Calculated volume per atom and minimum direct gap of crystals of two elements

For 13 crystals of two elements, the volume per atom and minimum direct gap were calculated with PBEsol, using SIESTA, and are collected in the table that follows. Unlike the other columns, the mean atomic mass is not calculated but obtained from the formula of each crystal.

| crystal | structure | mean atomic mass (u) | volume per atom (Å³) | minimum direct gap (eV) |
|---|---|---|---|---|
| Si5Ge3 | Pm | 44.8 | 21.3 | 0.651 |
| Ba2Si | antifluorite | 100.9 | 40.7 | 0.825 |
| RuP2 | Pnnm | 54.3 | 14.4 | 0.959 |
| HfSe2 | Pca2_1 | 112.1 | 22.1 | 1.055 |
| TlBr | rock salt | 142.1 | 35.6 | 1.953 |
| Nb2O5 | Cmmm | 38.0 | 13.8 | 2.108 |
| K2S | antifluorite | 36.8 | 33.1 | 2.662 |
| Nb2O5 | Pmmn | 38.0 | 13.9 | 2.694 |
| CaSe | rock salt | 59.5 | 25.4 | 3.054 |
| La2O3 | P-3m1 | 65.2 | 16.1 | 3.898 |
| Si3N4 | I-43d | 20.0 | 9.7 | 4.030 |
| HfO2 | P3_221 | 70.2 | 24.1 | 4.699 |
| Li2O | antifluorite | 10.0 | 8.3 | 5.038 |

Of the crystals in the table, Ba2Si has the largest volume per atom, at 40.7 Å³, and Li2O the smallest, at 8.3 Å³. In most cases, the crystals whose mean atomic mass is higher are also those whose volume per atom is larger. One exception is La2O3. Its mean atomic mass of 65.2 u exceeds the 36.8 u of K2S, while its volume per atom, at 16.1 Å³, is smaller than that of K2S, at 33.1 Å³. Grouping the table, we obtain a mean volume per atom of 15.2 Å³ for the 5 crystals that contain oxygen and of 25.3 Å³ for all others.